### Calculated band gap, density, volume per atom and formation energy of crystals of space group P6_3 that contain sulfur

The band gap, density, volume per atom and formation energy in this table rest on calculations with PBE in VASP and cover 8 crystals of space group P6_3 that contain sulfur.

```json
[
  {"crystal": "NaLiSO4", "band gap (eV)": 4.9, "density (g/cm³)": 2.225, "volume per atom (Å³)": 13.43, "formation energy (eV/atom)": -1.850},
  {"crystal": "LiAgSO4", "band gap (eV)": 2.7, "density (g/cm³)": 3.720, "volume per atom (Å³)": 13.45, "formation energy (eV/atom)": -1.354},
  {"crystal": "KLiSO4", "band gap (eV)": 5.4, "density (g/cm³)": 2.287, "volume per atom (Å³)": 14.74, "formation energy (eV/atom)": -1.926},
  {"crystal": "RbLiSO4", "band gap (eV)": 5.3, "density (g/cm³)": 2.849, "volume per atom (Å³)": 15.69, "formation energy (eV/atom)": -1.923},
  {"crystal": "CsLiSO4", "band gap (eV)": 5.4, "density (g/cm³)": 3.297, "volume per atom (Å³)": 16.97, "formation energy (eV/atom)": -1.920},
  {"crystal": "La3AgSiS7", "band gap (eV)": 2.0, "density (g/cm³)": 4.641, "volume per atom (Å³)": 23.17, "formation energy (eV/atom)": -1.615},
  {"crystal": "La3AgGeS7", "band gap (eV)": 2.0, "density (g/cm³)": 4.848, "volume per atom (Å³)": 23.45, "formation energy (eV/atom)": -1.526},
  {"crystal": "La3AgSnS7", "band gap (eV)": 2.0, "density (g/cm³)": 4.988, "volume per atom (Å³)": 24.07, "formation energy (eV/atom)": -1.510}
]
```

At 24.07 Å³, the volume per atom of La3AgSnS7 is the largest in the table. The smallest volume per atom belongs to NaLiSO4, with 13.43 Å³. Crystals with a larger volume per atom tend to have a higher density as well, though not in every case. One exception involves RbLiSO4 and LiAgSO4. The volume per atom of RbLiSO4 (15.69 Å³) exceeds that of LiAgSO4 (13.45 Å³), while its density (2.849 g/cm³) is lower than that of LiAgSO4 (3.720 g/cm³). The density of a crystal equals its mean atomic mass divided by its volume per atom. With the mass in u and the volume in Å³, multiplying by 1.6605 gives the density in g/cm³. With volumes per atom of 13.43 Å³ and 13.45 Å³, NaLiSO4 and LiAgSO4 are close in volume per atom. Their densities, 2.225 g/cm³ and 3.720 g/cm³, are not.

Band gaps calculated with PBE are usually smaller than measured ones. PBE tends to give slightly larger volumes than measurement, and correspondingly slightly lower densities. Calculations of this kind do not show whether all of these crystals can be made. Some of them exist only on paper.